We consider here 17 crystals that contain germanium, whose volume per atom and formation energy were computed with r2SCAN in the unnamed plane-wave code and are listed in the table that follows. Not all of these crystals need be obtainable in practice, and calculations of this sort cannot settle the matter. Some exist only on paper.

| crystal | structure | volume per atom (Å³) | formation energy (eV/atom) |
|---|---|---|---|
| Zr2TiGeO8 | Cmm2 | 11.324 | -3.0673 |
| Si2GeC | P6_3mc | 15.242 | 0.3460 |
| KAlGe | P4/nmm | 25.415 | -0.2787 |
| Ge3Se5O | P1 | 25.532 | -0.4202 |
| Ti4NiPt3Ge4 | P-43m | 16.868 | -0.9088 |
| AlCo2Ge2 | P-3m1 | 13.232 | -0.1875 |
| SiGe5Sn4 | Imm2 | 27.258 | 0.0818 |
| WSiGe | F222 | 14.220 | 0.0863 |
| Ge2SnPbAs2P2 | Cm | 21.994 | 0.0779 |
| ScGeBiTe4 | I-4m2 | 31.771 | -0.4804 |
| Si2Ge2SnC | Cm | 19.203 | 0.3484 |
| Si4Ge3Sn2Pb2C5 | Pm | 17.671 | 0.5574 |
| Au8Ge3Pb | P-4m2 | 20.498 | 0.2112 |
| LiGa2Ge | Heusler | 17.644 | 0.0614 |
| ThGe2 | I4_1/amd | 22.920 | -0.5571 |
| WSiGe | P3_212 | 14.178 | 0.0257 |
| Ge2Sn3C | Cm | 24.110 | 0.4359 |

Within this table, the formation energy and the volume per atom show no clear relation to one another. The formation energy ranges from -3.0673 eV/atom for Zr2TiGeO8 to 0.5574 eV/atom for Si4Ge3Sn2Pb2C5. For the other crystals the mean formation energy is -0.4120 eV/atom, while for the 4 that contain carbon it is 0.4219 eV/atom.